The table lists the change in volume per atom, density of states near the Fermi level and distance to the site's neighbours of 8 point defects in crystals that contain aluminium, calculated with r2SCAN+SOC in the unnamed code.

```
crystal    crystal structure                      defect  change in volume (%)  DOS within 0.4 eV of the Fermi level (states/eV per atom)  mean distance to neighbours (Å)
AlCo               CsCl type  Ge-doped, cell of 32 atoms                   0.1                                                       0.53                             2.42
ScAl2            cubic Laves  Zr-doped, cell of 24 atoms                  -0.4                                                       0.47                             3.15
Ba3Al3Ga2           P6_3/mmc  Cu-doped, cell of 32 atoms                  -0.4                                                       0.41                             2.47
Al                    I4/mmm                    1.56% Ru                  -0.7                                                       0.35                             2.75
Al3Ni2                 P-3m1  Hg-doped, cell of 30 atoms                   1.5                                                       0.29                             2.74
Al2Cu                 I4/mcm                    6.25% Sb                   2.9                                                       0.29                             3.00
Ti4AlRu5              P4/mmm                      25% Hf                   3.5                                                       0.26                             2.90
AlCo2Si2               P-3m1  Cu-doped, cell of 30 atoms                   1.0                                                       0.26                             2.51
```

In the table, Al with 1.56% Ru has the smallest change in volume per atom, -0.7 %, and Ti4AlRu5 with 25% Hf the largest, 3.5 %. Across the table, the density of states near the Fermi level largely falls as the change in volume per atom rises. Ge-doped AlCo has a larger change in volume per atom than Al with 1.56% Ru, 0.1 % against -0.7 %, but a higher density of states near the Fermi level, 0.53 states/eV per atom against 0.35 states/eV per atom. This runs against the trend.